Calculated Fermi velocity, maximum atomic spin moment and density of states near the Fermi level of crystals of two elements

The table below gives the Fermi velocity, maximum atomic spin moment and density of states near the Fermi level of 7 crystals of two elements. All values were calculated with r2SCAN in the unnamed code.

| crystal | structure | mean Fermi velocity (×10⁵ m/s) | max. spin moment of an atom (μB) | DOS within 0.2 eV of the Fermi level (states/eV per atom) |
|---|---|---|---|---|
| AuIr | WC type | 4.5 | 0.52 | 0.96 |
| Al3Mo | Cu3Au type | 5.8 | 1.05 | 0.54 |
| VPd3 | I4/mmm | 3.4 | 1.40 | 0.80 |
| ZrCo | CsCl type | 5.3 | 1.48 | 0.54 |
| CoMo | R-3m | 5.2 | 1.74 | 0.81 |
| CoMo | P4/mmm | 6.0 | 2.04 | 0.76 |
| MnZn | CsCl type | 6.3 | 3.80 | 0.49 |

In most cases, the crystals with a higher density of states near the Fermi level are those with a lower Fermi velocity. Compare CoMo (P4/mmm) with ZrCo. The density of states near the Fermi level of CoMo (P4/mmm) is higher (0.76 states/eV per atom against 0.54 states/eV per atom), while its Fermi velocity is higher (6.0 ×10⁵ m/s against 5.3 ×10⁵ m/s), contrary to the tendency. The highest Fermi velocity in the table belongs to MnZn, at 6.3 ×10⁵ m/s. The lowest belongs to VPd3, at 3.4 ×10⁵ m/s.